**Elastic constant C11, bulk modulus, longitudinal speed of sound and mean nearest-neighbour distance of crystals that contain cobalt**

This table gives 7 crystals that contain cobalt with their elastic constant C11, bulk modulus, longitudinal speed of sound and mean nearest-neighbour distance, calculated in LAMMPS with MEAM.

<table>
<tr><th>crystal</th><th>structure</th><th>C11 (GPa)</th><th>bulk modulus (GPa)</th><th>longitudinal speed of sound (km/s)</th><th>mean nearest-neighbour distance (Å)</th></tr>
<tr><td>CoCu2</td><td>fluorite</td><td>162.23</td><td>104</td><td>4.801</td><td>2.3884</td></tr>
<tr><td>CoCu</td><td>P-3m1</td><td>285.41</td><td>177</td><td>5.458</td><td>2.5019</td></tr>
<tr><td>Co2Cu</td><td>P-3m1</td><td>306.96</td><td>193</td><td>5.705</td><td>2.4952</td></tr>
<tr><td>MnCo3</td><td>P-6m2</td><td>291.58</td><td>184</td><td>5.707</td><td>2.4978</td></tr>
<tr><td>CoCu</td><td>R-3m</td><td>302.19</td><td>197</td><td>5.718</td><td>2.5155</td></tr>
<tr><td>Ti5Co11</td><td>P4mm</td><td>247.64</td><td>183</td><td>5.959</td><td>2.5072</td></tr>
<tr><td>Fe2Co7Ni</td><td>P3m1</td><td>312.73</td><td>204</td><td>6.029</td><td>2.4915</td></tr>
</table>

Longitudinal speed of sound spans from 4.801 km/s for CoCu2 to 6.029 km/s for Fe2Co7Ni. A higher longitudinal speed of sound generally goes with a higher bulk modulus here, though not in every case. Compare Ti5Co11 and Co2Cu. Ti5Co11 has a higher longitudinal speed of sound (5.959 km/s vs 5.705 km/s), but its bulk modulus is lower: 183 GPa vs 193 GPa. Longitudinal speed of sound averages 5.421 km/s over the 4 crystals that contain copper and 5.898 km/s over the remaining ones.